Below are the maximum atomic spin moments of 8 crystals of space group I4/m. The values come from WC calculations done in FLEUR, not from measurement. We did not relax the structures with the same method: that step was done with PBEsol. The column with the mean atomic mass needs no calculation, since the formula fixes it.

```
crystal    max. spin moment of an atom (μB)  mean atomic mass (u)
Sr2RuSnO6                               1.2                    49
Sr2ZrRuO6                               1.2                    46
Sr2HfRuO6                               1.2                    55
Sr2RuPbO6                               1.5                    58
Sr2NiTeO6                               1.6                    46
CoNi4                                   1.7                    59
Fe4Co                                   2.4                    56
Sr2CoTeO6                               2.5                    46
```

Sorting by the mean atomic mass does not put the maximum atomic spin moment in any recognisable order here. Splitting the table helps here: 3 crystals contain cobalt, with a mean maximum atomic spin moment of 2.2 μB, while the other crystals average 1.3 μB.